### Calculated mean nearest-neighbour distance and band gap of crystals of space group R3m that contain selenium

Calculations with LDA in GPAW 26.7.0 give the mean nearest-neighbour distance and band gap of the 7 crystals of space group R3m that contain selenium collected in the table. As a rule, band gaps from LDA fall below the measured values.

```
crystal    mean nearest-neighbour distance (Å)  band gap (eV)
CrAgTeSe                                2.5754          0.000
HgCdSe2                                 2.6087          0.000
GaSbTeSe2                               2.7084          0.000
AlSbTeSe2                               2.7105          0.200
HgPbTeSe                                2.7507          0.166
ScBiTeSe2                               2.7563          1.060
InSbTeSe2                               2.7892          0.183
```

Crystals with a larger mean nearest-neighbour distance mostly have a larger band gap as well. An exception is HgPbTeSe: its mean nearest-neighbour distance is larger than that of AlSbTeSe2 (2.7507 Å against 2.7105 Å), yet its band gap is smaller (0.166 eV against 0.200 eV).